# Point defects in crystals that contain selenium: defect formation energy, maximum shift of a host atom and outward shift of the neighbours

This table collects calculated values for 8 point defects in crystals that contain selenium. The properties shown are defect formation energy, maximum shift of a host atom and outward shift of the neighbours, and every value comes from SevenNet-0 calculations in SevenNet 0.13.0.

| crystal | crystal structure | defect | defect formation energy (eV) | max. shift of a host atom (Å) | mean outward shift of neighbours (Å) |
|---|---|---|---|---|---|
| In2Se3 | P6_1 | Se-on-In antisite (4-fold site), cell of 30 atoms | 2.901 | 0.120 | −0.046 |
| PbSe | rock salt | Pb-on-Se antisite, cell of 32 atoms | 0.646 | 0.070 | 0.070 |
| PdSe2 | Pa-3 | Pd vacancy, cell of 23 atoms | 0.913 | 0.140 | 0.133 |
| Bi2Se3O10 | C2/c | Se vacancy (4-fold site), cell of 29 atoms | 4.665 | 1.673 | −0.813 |
| NiSe | NiAs type | Ni-on-Se antisite, cell of 32 atoms | 1.060 | 0.130 | 0.002 |
| Zn2SeS | R3m | Se vacancy, cell of 27 atoms | 3.472 | 0.589 | −0.302 |
| PtSeS | – | S-on-Se antisite, sheet, cell of 36 atoms | 0.047 | 0.043 | −0.011 |
| NaCrSe2 | R-3m | Cr vacancy, cell of 27 atoms | 2.280 | 0.152 | 0.148 |

As a rule, crystals with a larger maximum shift of a host atom also have a higher defect formation energy, though the rule does not hold in every case. We can see an exception when we compare the Pd vacancy in PdSe2 with the Se-on-In antisite in In2Se3. The Pd vacancy in PdSe2 has the larger maximum shift of a host atom (0.140 Å against 0.120 Å), and yet its defect formation energy of 0.913 eV is lower than the 2.901 eV of the Se-on-In antisite in In2Se3. The crystal with the highest defect formation energy is the Se vacancy in Bi2Se3O10 (4.665 eV), and the one with the lowest defect formation energy is the S-on-Se antisite in PtSeS (0.047 eV).

All defects in this section are neutral. Their energies refer to atoms being exchanged with the pure elements.